The table below lists the distance to the site's neighbours and change in volume per atom of 7 point defects in crystals that contain nickel, all calculated with PBEsol in VASP.

| crystal | crystal structure | defect | mean distance to neighbours (Å) | change in volume (%) |
|---|---|---|---|---|
| LuNi2B2C | I4/mmm | 25% Cu | 2.13 | 1.56 |
| ScNiSb | half-Heusler | 12.5% Hf | 2.57 | -0.14 |
| TiNiSi | Pnma | 12.5% Ga | 2.50 | 0.87 |
| Fe3CoNi2 | P4/mmm | 25% Zn | 2.53 | 1.54 |
| NiRu2 | P-3m1 | 12.5% Co | 2.58 | -2.40 |
| Ni2CuO4 | spinel | 12.5% Pd | 2.01 | 2.27 |
| ScNi2 | cubic Laves | Hf-doped, cell of 24 atoms | 2.85 | -0.03 |

The distance to the site's neighbours and the change in volume per atom mostly move in opposite directions here, with a larger distance to the site's neighbours usually meaning a smaller change in volume per atom. Compare Fe3CoNi2 with 25% Zn with TiNiSi with 12.5% Ga: the distance to the site's neighbours is 2.53 Å for Fe3CoNi2 with 25% Zn and 2.50 Å for TiNiSi with 12.5% Ga, so Fe3CoNi2 with 25% Zn has the larger distance to the site's neighbours. Even so, its change in volume per atom of 1.54 % is larger than the 0.87 % of TiNiSi with 12.5% Ga. The distance to the site's neighbours is largest for Hf-doped ScNi2 (2.85 Å) and smallest for Ni2CuO4 with 12.5% Pd (2.01 Å). The distance to the site's neighbours is almost identical for ScNiSb with 12.5% Hf and NiRu2 with 12.5% Co, at 2.57 Å and 2.58 Å. Their change in volume per atom is not: -0.14 % for ScNiSb with 12.5% Hf and -2.40 % for NiRu2 with 12.5% Co.